### Results for oxygen vacancies in crystals that contain oxygen: outward shift of the neighbours, defect formation energy and maximum shift of a host atom

For 7 oxygen vacancies in crystals that contain oxygen, the outward shift of the neighbours, defect formation energy and maximum shift of a host atom were calculated with SevenNet-l3i5, using SevenNet. The results are collected in the following table.

| crystal | crystal structure | defect | mean outward shift of neighbours (Å) | defect formation energy (eV) | max. shift of a host atom (Å) |
|---|---|---|---|---|---|
| AlHO2 | Pmn2_1 | O vacancy (site 2 of 2), cell of 31 atoms | -1.12 | 4.463 | 1.121 |
| SiO2 | C2 | O vacancy (site 4 of 5), cell of 35 atoms | -0.26 | 5.951 | 0.307 |
| LaYO3 | P3m1 | O vacancy (4-fold site), cell of 29 atoms | -0.01 | 6.518 | 0.082 |
| ZrHfO4 | Pc | O vacancy (site 2 of 4), cell of 23 atoms | -0.01 | 6.663 | 0.068 |
| Mg3ZnO4 | R-3m | O vacancy (next to 6 Mg), cell of 31 atoms | 0.02 | 6.853 | 0.029 |
| Na2SeO | P4/mmm | O vacancy, cell of 31 atoms | 0.16 | -0.200 | 0.266 |
| LaGaSe2O | Pca2_1 | O vacancy, cell of 39 atoms | 0.21 | 4.350 | 0.220 |

In most cases, a crystal with a larger maximum shift of a host atom than another had a lower defect formation energy. An exception was found in the O vacancy in AlHO2 and the O vacancy in Na2SeO. Although the maximum shift of a host atom was larger for the O vacancy in AlHO2 (1.121 Å) than for the O vacancy in Na2SeO (0.266 Å), the defect formation energy of the O vacancy in AlHO2 was higher: 4.463 eV against -0.200 eV. The O vacancy in SiO2 and the O vacancy in LaGaSe2O also ran against the tendency. The O vacancy in SiO2 had the larger maximum shift of a host atom, 0.307 Å against 0.220 Å, but its defect formation energy was higher, 5.951 eV compared with 4.350 eV. The defect formation energy ranged from -0.200 eV for the O vacancy in Na2SeO to 6.853 eV for the O vacancy in Mg3ZnO4. Each defect was neutral, and its energy was taken relative to the pure elements with which atoms were exchanged.